The table lists the maximum zone-centre phonon frequency without LO shift, mean nearest-neighbour distance and formation energy of 13 crystals that contain arsenic, all calculated with WC in SIESTA 5.4.2.

| crystal | structure | max. phonon at Γ, no LO shift (cm⁻¹) | mean nearest-neighbour distance (Å) | formation energy (eV/atom) |
|---|---|---|---|---|
| Sr2AsBr | R-3m | 159.6 | 3.1123 | -1.80 |
| BiSbAs2O10 | P-1 | 769.4 | 1.8169 | -0.96 |
| PtAs2O6 | P-31m | 532.3 | 1.9514 | -0.83 |
| Al2AsP | R3m | 421.9 | 2.4055 | -0.53 |
| Al2AgAsSe2 | I-4m2 | 399.2 | 2.4777 | -0.52 |
| AlAs | zinc blende | 357.3 | 2.4731 | -0.48 |
| Na4HgAs2 | R-3m | 247.5 | 2.7779 | -0.42 |
| MgGa2As2 | R-3m | 273.6 | 2.5609 | -0.34 |
| Cu2AuAsS4 | P-42m | 322.4 | 2.3082 | -0.06 |
| BAs | zinc blende | 687.2 | 2.0835 | -0.05 |
| MgHgPb2As4 | I-4 | 293.0 | 2.6651 | 0.00 |
| GaSb2AsP2 | P3m1 | 370.4 | 2.5341 | 0.11 |
| GaSb2AsP2 | Imm2 | 335.4 | 2.5538 | 0.23 |

On the whole, the crystals with the larger mean nearest-neighbour distance have the lower maximum zone-centre phonon frequency without LO shift. Al2AgAsSe2 and Cu2AuAsS4 break the tendency. The mean nearest-neighbour distance is larger for Al2AgAsSe2 (2.4777 Å, against 2.3082 Å), while the maximum zone-centre phonon frequency without LO shift is higher for Al2AgAsSe2 (399.2 cm⁻¹, against 322.4 cm⁻¹). BiSbAs2O10 has the highest maximum zone-centre phonon frequency without LO shift in the table, 769.4 cm⁻¹, and Sr2AsBr has the lowest maximum zone-centre phonon frequency without LO shift, 159.6 cm⁻¹.